# The maximum shift of a host atom, density of states near the Fermi level and outward shift of the neighbours of aluminium vacancies

We calculated the maximum shift of a host atom, density of states near the Fermi level and outward shift of the neighbours of 15 aluminium vacancies using PBEsol as implemented in Quantum ESPRESSO. The table below collects the values.

```
crystal   crystal structure                                                               defect  max. shift of a host atom (Å)  DOS within 0.4 eV of the Fermi level (states/eV per atom)  mean outward shift of neighbours (Å)
LiAl                   R-3m  Al vacancy, +2% biaxial strain in the (111) plane, cell of 31 atoms                            0.5                                                      0.204                                -0.218
Al5W                 P6_322                           Al vacancy (site 2 of 3), cell of 35 atoms                            0.1                                                      0.259                                -0.043
YAl8Cu4              I4/mmm                          Al vacancy (10-fold site), cell of 25 atoms                            0.2                                                      0.267                                -0.081
Al5Ni2             P6_3/mmc                 Al vacancy (next to 6 Al and 6 Ni), cell of 27 atoms                            0.2                                                      0.355                                -0.065
Al3Ru2               I4/mmm                 Al vacancy (next to 9 Al and 5 Ru), cell of 44 atoms                            0.2                                                      0.388                                -0.043
Ta2AlC             P6_3/mmc                                         Al vacancy, cell of 31 atoms                            0.1                                                      0.393                                -0.014
AlMo3                 Pm-3n                                         Al vacancy, cell of 31 atoms                            0.0                                                      0.458                                -0.048
Ti3AlN4               P-43m                                         Al vacancy, cell of 31 atoms                            0.3                                                      0.493                                 0.282
Ti3Al8Mo               Imm2                           Al vacancy (site 7 of 8), cell of 23 atoms                            0.2                                                      0.563                                -0.005
Sr3AlO                Pm-3m                                         Al vacancy, cell of 39 atoms                            0.1                                                      0.588                                 0.080
Ti3Al5                 Pmmm                           Al vacancy (site 2 of 4), cell of 31 atoms                            0.1                                                      0.636                                -0.022
ScAl2           cubic Laves                                         Al vacancy, cell of 23 atoms                            0.1                                                      0.706                                -0.106
Al4RhRu3              Im-3m                                         Al vacancy, cell of 31 atoms                            0.1                                                      0.740                                -0.049
AlRu              CsCl type                                         Al vacancy, cell of 31 atoms                            0.1                                                      0.847                                -0.071
Al2CoRu             Heusler                                         Al vacancy, cell of 31 atoms                            0.1                                                      0.859                                -0.048
```

At one end of the range was the Al vacancy in Ti3AlN4, with an outward shift of the neighbours of 0.282 Å. At the other was the Al vacancy in LiAl, with -0.218 Å. Knowing the outward shift of the neighbours of a crystal here said little about its density of states near the Fermi level. Among the 3 crystals that contain titanium, the outward shift of the neighbours averaged 0.085 Å, against -0.059 Å among the rest.